### Computed effective hole mass and band gap for crystals that contain germanium

This table covers 12 crystals that contain germanium. Its columns give the effective hole mass and band gap, computed with rev-vdW-DF2 using Quantum ESPRESSO. The mean atomic mass is not a calculated result. It follows directly from the formula.

| crystal | hole mass (mₑ) | band gap (eV) | mean atomic mass (u) |
|---|---|---|---|
| GeSnS2 (Cc) | 0.4 | 1.028 | 63.86 |
| MgGeO2 (Pnma) | 1.0 | 1.314 | 32.23 |
| WSi2GeO8 (I-42m) | 0.7 | 1.247 | 36.72 |
| MgGeO2 (Cm) | 1.8 | 1.460 | 32.23 |
| MgGe2O3 (P4mm) | 1.4 | 1.098 | 36.26 |
| GeSn3O4 (P2_1) | 1.2 | 1.455 | 61.59 |
| Zn2Ge3Sn3O8 (P4mm) | 1.9 | 0.978 | 52.05 |
| GeBiSbTe4 (P2/m) | 0.1 | 0.378 | 130.54 |
| MgGeO2 (C2/m) | 0.7 | 2.251 | 32.23 |
| GeSnS2 (P1) | 0.4 | 0.896 | 63.86 |
| Ge4Te2SeS (Cm) | 0.3 | 0.427 | 82.09 |
| Mg2ZnGe3O6 (Pm) | 1.3 | 1.201 | 35.66 |

Now compare the mean atomic mass with the effective hole mass. Crystals whose mean atomic mass is higher mostly have a smaller effective hole mass. This is a tendency, not a strict rule. Compare Zn2Ge3Sn3O8 with MgGeO2 (Pnma). The mean atomic mass is 52.05 u for Zn2Ge3Sn3O8 and 32.23 u for MgGeO2 (Pnma). The effective hole mass is 1.9 mₑ for Zn2Ge3Sn3O8 and 1.0 mₑ for MgGeO2 (Pnma). So here the trend breaks, since the effective hole mass of Zn2Ge3Sn3O8 is larger.

One more exception involves MgGe2O3 and MgGeO2 (C2/m). On mean atomic mass, MgGe2O3 is ahead with the higher value: 36.26 u against 32.23 u. On effective hole mass, though, MgGe2O3 comes out larger: 1.4 mₑ against 0.7 mₑ. Take the 8 crystals that contain oxygen as one group. Their effective hole mass averages 1.2 mₑ. Everything else averages 0.3 mₑ. Whether all of these crystals can be made is a separate question. Calculations like these do not answer it. Some of the crystals exist only on paper.